Point defects in crystals that contain lanthanum: defect formation energy and gap between filled and empty levels

For each of 6 point defects in crystals that contain lanthanum, the table gives defect formation energy and gap between filled and empty levels. The values come from calculations with PBEsol, carried out in CP2K 2026.2.

| crystal | crystal structure | defect | defect formation energy (eV) | gap between filled and empty levels (eV) |
|---|---|---|---|---|
| LaAlO3 | Cmcm | Al vacancy (site 1 of 2), cell of 29 atoms | 11.7 | 0.34 |
| La2SeO2 | C2/m | La vacancy, +1% biaxial strain in the (10-10) plane, cell of 29 atoms | 10.4 | 0.00 |
| LaCuSO | P4/nmm | La vacancy, +1% biaxial strain in the (001) plane, cell of 31 atoms | 9.5 | 0.00 |
| LaOF | P4/nmm | O vacancy, cell of 23 atoms | 6.9 | 0.69 |
| LaScO3 | Pnma | La-on-Sc antisite, cell of 40 atoms | 3.2 | 3.93 |
| La3Al3N2O6 | Cm | La-on-Al antisite (3-fold site), cell of 28 atoms | −0.5 | 2.44 |

The highest defect formation energy in the table belongs to the Al vacancy in LaAlO3 (11.7 eV), the lowest defect formation energy to the La-on-Al antisite in La3Al3N2O6 (−0.5 eV). Where the gap between filled and empty levels is larger, the defect formation energy is mostly lower. The tendency does not hold in every case. Compare the Al vacancy in LaAlO3 and the La vacancy in LaCuSO: the former has the larger gap between filled and empty levels (0.34 eV against 0.00 eV), but its defect formation energy is higher (11.7 eV against 9.5 eV). All defects are in the neutral charge state, and their energies are given for exchange of atoms with the pure elements.